## Computed mean nearest-neighbour distance and lattice parameter c for a set of crystals with the wurtzite structure

The table below gives the mean nearest-neighbour distance and lattice parameter c of 7 crystals with the wurtzite structure, as calculated with PET-OMAD-S in UPET.

```json
[
  {"crystal": "TaN", "mean nearest-neighbour distance (Å)": 1.97, "c (Å)": 6.0483},
  {"crystal": "CuS", "mean nearest-neighbour distance (Å)": 2.21, "c (Å)": 6.0758},
  {"crystal": "NiSe", "mean nearest-neighbour distance (Å)": 2.27, "c (Å)": 6.3434},
  {"crystal": "PdSe", "mean nearest-neighbour distance (Å)": 2.42, "c (Å)": 7.0452},
  {"crystal": "NbP", "mean nearest-neighbour distance (Å)": 2.43, "c (Å)": 7.9317},
  {"crystal": "LiBr", "mean nearest-neighbour distance (Å)": 2.51, "c (Å)": 6.6096},
  {"crystal": "MgSe", "mean nearest-neighbour distance (Å)": 2.57, "c (Å)": 6.7790}
]
```

The mean nearest-neighbour distance ranges from 1.97 Å for TaN to 2.57 Å for MgSe. Taken as a whole, the table shows a larger mean nearest-neighbour distance for crystals whose lattice parameter c is larger. Compare PdSe and LiBr: the lattice parameter c is larger for PdSe (7.0452 Å against 6.6096 Å), whereas the mean nearest-neighbour distance of PdSe is smaller (2.42 Å against 2.51 Å). This does not follow the tendency. NbP and MgSe also run counter to the general trend: with 7.9317 Å against 6.7790 Å, NbP has the larger lattice parameter c, while its mean nearest-neighbour distance (2.43 Å) is smaller than that of MgSe (2.57 Å).